Calculations with PBEsol in VASP gave band gap and electronic permittivity for 6 crystals that contain oxygen, as tabulated below.

| crystal | band gap (eV) | electronic relative permittivity |
|---|---|---|
| TaBiO4 (P2/c) | 2.744 | 6.35 |
| TeO2 (P4_12_12) | 2.816 | 6.15 |
| AlGa2Cu3O6 (C2/m) | 1.284 | 5.83 |
| NbVBi2O8 (I-4m2) | 2.606 | 5.51 |
| Sr2ZrHfO6 (P4/mbm) | 3.845 | 4.56 |
| SnO2 (P6_3/mmc) | 1.583 | 2.71 |

Band gap is largest for Sr2ZrHfO6 (3.845 eV) and smallest for AlGa2Cu3O6 (1.284 eV). In this table, band gap and electronic permittivity show no clear relation. Not every crystal here is known to be makeable, since calculations of this kind do not show that. Some exist only on paper.